Crystals with the fluorite structure and their calculated lattice parameter a, minimum direct gap and static permittivity

The table lists the lattice parameter a, minimum direct gap and static permittivity of 8 crystals with the fluorite structure, calculated with r2SCAN in the unnamed code.

\begin{tabular}{lrrr}
\hline
crystal & a (Å) & minimum direct gap (eV) & static relative permittivity \\
\hline
MgF2 & 4.9227 & 8.029 & 9.56 \\
HfO2 & 5.0585 & 4.303 & 34.81 \\
CdF2 & 5.3885 & 4.306 & 7.93 \\
CeO2 & 5.4369 & 2.297 & 28.49 \\
CaF2 & 5.4391 & 8.293 & 7.18 \\
ThO2 & 5.6018 & 4.995 & 20.57 \\
SrF2 & 5.7904 & 7.703 & 6.62 \\
BaF2 & 6.1942 & 7.516 & 7.71 \\
\hline
\end{tabular}

The data show a tendency for the minimum direct gap to be smaller in crystals whose static permittivity is higher. MgF2 and BaF2 run counter to this trend. The static permittivity is 9.56 for MgF2 and 7.71 for BaF2, whereas the minimum direct gap is 8.029 eV and 7.516 eV, so that the minimum direct gap of MgF2 is larger despite its higher static permittivity.